PBE calculations in VASP 6.6.1 gave the distance to the site's neighbours, change in volume per atom and density of states near the Fermi level listed here for 7 point defects in crystals that contain tellurium.

```
crystal      crystal structure                      defect  mean distance to neighbours (Å)  change in volume (%)  DOS within 0.4 eV of the Fermi level (states/eV per atom)
Fe2TeSe                  P-6m2  Cl-doped, cell of 32 atoms                            2.674                   0.9                                                       1.06
Cr5Te8                   P-3m1                       10% V                            2.816                  -0.5                                                       0.44
Pd2Te2SeS                   Pm   I-doped, cell of 24 atoms                            2.787                   3.4                                                       0.47
ZrTe                   WC type                      25% Ti                            2.878                  -2.6                                                       0.39
FeTe2                     Pnnm  Sb-doped, cell of 24 atoms                            2.583                  -0.4                                                       0.37
Ni5Te8                   P-3m1                     6.25% I                            2.713                   1.3                                                       0.63
Pd3PtTe4Se4               P3m1  Cl-doped, cell of 36 atoms                            2.717                   0.7                                                       0.42
```

Cl-doped Fe2TeSe has the highest density of states near the Fermi level in the table, 1.06 states/eV per atom, and Sb-doped FeTe2 the lowest, 0.37 states/eV per atom. Where the density of states near the Fermi level is higher, the change in volume per atom tends to be larger too. The trend fails for Cl-doped Fe2TeSe against I-doped Pd2Te2SeS. With the higher density of states near the Fermi level (1.06 states/eV per atom against 0.47 states/eV per atom), Cl-doped Fe2TeSe has the smaller change in volume per atom (0.9 % against 3.4 %).